Maximum atomic spin moment and gap between filled and empty levels of point defects in crystals that contain oxygen

The table below gives the maximum atomic spin moment and gap between filled and empty levels of 7 point defects in crystals that contain oxygen, calculated with PBE+D3 in Quantum ESPRESSO. These calculations start from structures that had already been relaxed with PBE.

| crystal | crystal structure | defect | max. spin moment of an atom (μB) | gap between filled and empty levels (eV) |
|---|---|---|---|---|
| SnSiO4 | Cmmm | 12.5% N, +3% biaxial strain in the (010) plane | 0.652 | 0.825 |
| AlGa3O6 | R3 | Ga vacancy (site 1 of 3), cell of 39 atoms | 0.421 | 0.059 |
| SiO2 | C2 | Si vacancy (site 2 of 3), cell of 23 atoms | 0.649 | 0.038 |
| Mg2Zn5O7 | R3m | Zn vacancy (site 3 of 5), cell of 41 atoms | 0.355 | 0.000 |
| Al2O3 | R-3c | Al vacancy, cell of 39 atoms | 0.374 | 0.000 |
| Zn2Al3GaO8 | R-3m | Cu-doped, cell of 28 atoms | 0.608 | 0.000 |
| Al3GaO6 | R-3 | Al vacancy (site 1 of 2), cell of 39 atoms | 0.269 | 0.000 |

In most cases, a crystal whose gap between filled and empty levels is larger also has a larger maximum atomic spin moment. For the Ga vacancy in AlGa3O6 and the Si vacancy in SiO2, the relation is reversed. The gap between filled and empty levels of the Ga vacancy in AlGa3O6 is larger (0.059 eV against 0.038 eV), but its maximum atomic spin moment is smaller (0.421 μB against 0.649 μB). The 4 crystals that contain aluminium have a mean maximum atomic spin moment of 0.418 μB, while the others have a mean of 0.552 μB.